### Crystals that contain potassium and their minimum optical phonon frequency, density and transverse speed of sound

For 8 crystals that contain potassium, the table gives the minimum optical phonon frequency, density and transverse speed of sound. The calculations used MACE-MPA-0 as implemented in MACE.

| crystal | structure | min. optical phonon at Γ (cm⁻¹) | density (g/cm³) | transverse speed of sound (km/s) |
|---|---|---|---|---|
| RbKSb2O6 | P4/mmm | 122 | 5.768 | 4.06 |
| KLiTa2O6 | Pmm2 | 72 | 6.438 | 3.48 |
| K2NbSbO6 | Fm-3m | 138 | 4.926 | 4.70 |
| KGaO2 | R-3m | 115 | 4.659 | 3.43 |
| KHf2RuO6 | C2/m | -84 | 6.570 | 2.00 |
| K5Sr2Bi3 | I4/mmm | 26 | 3.700 | 1.48 |
| KMg9Co2 | P6/mmm | 51 | 2.181 | 2.37 |
| K2MnPI | Ima2 | 36 | 2.910 | 1.44 |

In general, a higher transverse speed of sound goes with a higher minimum optical phonon frequency, with some exceptions. An exception is KHf2RuO6. Its transverse speed of sound is higher than that of K2MnPI (2.00 km/s against 1.44 km/s), but its minimum optical phonon frequency is lower: -84 cm⁻¹ against 36 cm⁻¹. K2NbSbO6 has the highest minimum optical phonon frequency, at 138 cm⁻¹, and KHf2RuO6 the lowest, at -84 cm⁻¹. The table lists imaginary frequencies as negative numbers. Where one appears, the structure is unstable as given.